## Crystals of space group R-3m: formation energy and density of states near the Fermi level

Below are 8 crystals of space group R-3m. The columns give their formation energy and density of states near the Fermi level. These values come from PBEsol calculations in GPAW. Mean atomic mass is taken from the formula. It is not part of the computed results.

```
crystal     mean atomic mass (u)  formation energy (eV/atom)  DOS within 0.2 eV of the Fermi level (states/eV per atom)
Li4AlAgPd2                 46.93                       -0.31                                                       0.32
Mn3Fe2Co3                  56.66                        0.11                                                       1.44
TiTaC2                     63.21                       -0.84                                                       0.30
MgZrSb2                    89.76                       -0.43                                                       0.36
Y4GaSb                     91.18                       -0.50                                                       0.95
HfTaC2                     95.87                       -0.88                                                       0.28
NbRu                       96.99                        0.07                                                       1.24
Sr2AlCdHg4                139.62                       -0.37                                                       0.43
```

Crystals with a higher density of states near the Fermi level mostly have a higher formation energy as well. This is a tendency, not a strict rule. An exception: Y4GaSb has a density of states near the Fermi level of 0.95 states/eV per atom, above the 0.32 states/eV per atom of Li4AlAgPd2. Its formation energy, -0.50 eV/atom, is lower than the -0.31 eV/atom of Li4AlAgPd2.